# Point defects in crystals that contain tungsten: distance to the site's neighbours and change in volume per atom

The table below lists the distance to the site's neighbours and change in volume per atom of 8 point defects in crystals that contain tungsten, all of which were calculated with rev-vdW-DF2 in VASP.

| crystal | crystal structure | defect | mean distance to neighbours (Å) | change in volume (%) |
|---|---|---|---|---|
| NbWMo2S8 | Pmm2 | V-doped, cell of 24 atoms | 2.3718 | −0.37 |
| WMoTe4 | P-3m1 | Nb-doped, cell of 36 atoms | 2.7749 | 0.31 |
| WMoS4 | Pmmn | 25% Al | 2.4087 | 0.95 |
| WS2 | P6_3/mmc | Zn-doped, cell of 24 atoms | 2.4625 | 1.27 |
| WAsI | Pm | 12.5% Nb | 2.8356 | 1.46 |
| WMoSe4 | P-6m2 | 25% Sb | 2.8754 | 3.39 |
| WMoTe2S2 | P3m1 | Bi-doped, cell of 24 atoms | 2.8810 | 4.18 |
| W5Te4Se2S4 | Cm | 20% Sb | 2.7943 | 7.15 |

There is a tendency in the table for a larger distance to the site's neighbours to go together with a larger change in volume per atom, even if not every crystal fits it. One exception can be seen when comparing WMoSe4 with 25% Sb with W5Te4Se2S4 with 20% Sb. Although WMoSe4 with 25% Sb has the larger distance to the site's neighbours (2.8754 Å against 2.7943 Å), its change in volume per atom of 3.39 % is smaller than that of W5Te4Se2S4 with 20% Sb, which is 7.15 %.